## Films that contain hafnium: calculated density of states near the Fermi level, work function and surface energy

This table summarises the density of states near the Fermi level, work function and surface energy of 14 films that contain hafnium. Each value comes from a PBE calculation run in SIESTA.

```
crystal          crystal structure    film  DOS within 0.2 eV of the Fermi level (states/eV per atom)  work function (eV)  surface energy (J/m²)
Hf2CN(110)                  P4/mmm   9.2 Å                                                      0.184                 2.6                    1.6
Hf3TiC2N2(110)                P4mm   6.8 Å                                                      0.253                 2.9                    1.6
HfWO4(100)                  Pmn2_1   7.6 Å                                                      0.306                 2.6                    1.4
ZrHfH4(010)                   C2/m   5.3 Å                                                      0.328                 2.1                    1.9
Hf2TiN3(010)                  Immm   6.7 Å                                                      0.338                 2.2                    1.5
HfN(10-10)               NiAs type  10.9 Å                                                      0.380                 3.1                    2.2
HfTa2C3(10-10)               P-3m1   5.5 Å                                                      0.527                 4.2                    3.8
ZrHfSi2(010)                Pmc2_1  10.6 Å                                                      0.642                 3.6                    2.4
HfNi2Sb(10-10)            P6_3/mmc  11.0 Å                                                      0.654                 3.4                    2.2
ZrHfN(100)                  Pmn2_1   8.2 Å                                                      0.754                 2.6                    2.4
Hf2S(10-10)               P6_3/mmc   8.8 Å                                                      0.865                 3.4                    2.2
ZrHfCo4Si4(010)               C2/m   5.6 Å                                                      1.000                 4.3                    2.7
HfCo2Si2(100)               I4/mmm   7.4 Å                                                      1.003                 4.3                    2.7
Hf2Cu(001)                  I4/mmm  22.3 Å                                                      1.103                 3.2                    2.8
```

For the 3 entries that contain silicon, the mean work function comes to 4.1 eV. For all other entries it is 2.9 eV. Crystals with a larger work function generally have a higher surface energy as well, although the trend is not without exceptions. The tendency does not hold for HfWO4(100) and ZrHfH4(010). The work function is 2.6 eV for HfWO4(100) and 2.1 eV for ZrHfH4(010), while the surface energy is 1.4 J/m² and 1.9 J/m² respectively, so the surface energy of HfWO4(100) is lower.